Films with (100) faces that contain oxygen and their electron affinity and minimum direct gap

Here we compare 11 films with (100) faces that contain oxygen. For each, the table gives the electron affinity and minimum direct gap. These were calculated with r2SCAN+rVV10, using VASP 6.6.1. The geometries come from an earlier relaxation with PBE.

```
crystal         crystal structure                     film  electron affinity (eV)  minimum direct gap (eV)
Al2O3(100)                   C2/m                   17.4 Å                     2.3                      5.1
Sr2MgB2O6(100)               C2/m                    8.0 Å                     0.8                      3.9
HfO2(100)                P4_2/nmc                    9.0 Å                     1.7                      3.7
ZrO2(100)                P4_2/nmc                    5.4 Å                     2.1                      3.1
SnSiO4(100)                     –    9 Å, O at the surface                     5.4                      2.4
HfSnO4(100)                  C2/m                   10.5 Å                     4.2                      2.3
SnO2(100)                       –    7 Å, O at the surface                     6.5                      2.1
TiSiO4(100)                  Cmmm                   12.6 Å                     6.2                      1.8
Hf2SeO3(100)                    –  10 Å, Se at the surface                     5.0                      0.7
SiSnSeO3(100)                   –   9 Å, Se at the surface                     4.8                      0.6
Ti2SO3(100)                     –    9 Å, S at the surface                     6.2                      0.4
```

The range of the minimum direct gap runs from 0.4 eV for Ti2SO3(100) to 5.1 eV for Al2O3(100). Look at the minimum direct gap and the electron affinity side by side. Where the minimum direct gap is larger, the electron affinity is mostly smaller. An exception appears with SnO2(100) and SiSnSeO3(100). Of the two, SnO2(100) has the larger minimum direct gap: 2.1 eV versus 0.6 eV. Its electron affinity, however, is larger: 6.5 eV versus 4.8 eV.